I calculated the effective electron mass and band gap of 7 crystals of space group R-3m with LDA in CP2K, and the results are in the table below. These values were computed on structures that had already been relaxed with PBEsol. I added the mean atomic mass for comparison. It comes from the formula, not from the calculations.

| crystal | electron mass (mₑ) | mean atomic mass (u) | band gap (eV) |
|---|---|---|---|
| RbYO2 | 0.550 | 51.6 | 3.388 |
| LaSb5O12 | 1.184 | 52.2 | 3.001 |
| Sc3InN4 | 0.412 | 38.2 | 0.546 |
| NaCrSe2 | 0.335 | 58.2 | 0.607 |
| B | 1.841 | 10.8 | 1.412 |
| ZnSiN2 | 0.434 | 30.4 | 2.142 |
| Sc3GaN4 | 0.327 | 32.6 | 0.402 |

On the whole, the band gap tends to be larger where the effective electron mass is larger. This does not hold for B and RbYO2. Although B has a larger effective electron mass, 1.841 mₑ against 0.550 mₑ, its band gap of 1.412 eV is smaller than the 3.388 eV of RbYO2. The smallest effective electron mass belongs to Sc3GaN4, at 0.327 mₑ. The largest belongs to B, at 1.841 mₑ.